Table of volume per atom and band gap for crystals of space group Cm

Listed here are 9 crystals of space group Cm together with their volume per atom and band gap, as calculated in Quantum ESPRESSO 7.5 at the PBEsol level.

| crystal | volume per atom (Å³) | band gap (eV) |
|---|---|---|
| Mg2SiGeO6 | 9.681 | 3.4 |
| Mg2MoSiO7 | 11.983 | 2.5 |
| KNO2 | 18.294 | 2.4 |
| AlIn2AsP2 | 24.416 | 0.9 |
| Cd5HgTe5Se | 33.368 | 0.2 |
| Zn4Hg4Se3S5 | 23.301 | 0.2 |
| Hg4TeS3 | 27.544 | 0.0 |
| Mg6Bi3Sb | 27.078 | 0.0 |
| CdHg3Te4 | 34.683 | 0.0 |

Crystals with a larger band gap generally have a smaller volume per atom, though not without exception. The tendency does not hold for Cd5HgTe5Se and Mg6Bi3Sb. Although Cd5HgTe5Se has a larger band gap (0.2 eV, against 0.0 eV for Mg6Bi3Sb), its volume per atom of 33.368 Å³ is larger than the 27.078 Å³ of Mg6Bi3Sb. Averaged over the 3 crystals that contain oxygen, the volume per atom is 13.319 Å³, compared with 28.398 Å³ for the others. The volume per atom ranges from 9.681 Å³ for Mg2SiGeO6 to 34.683 Å³ for CdHg3Te4.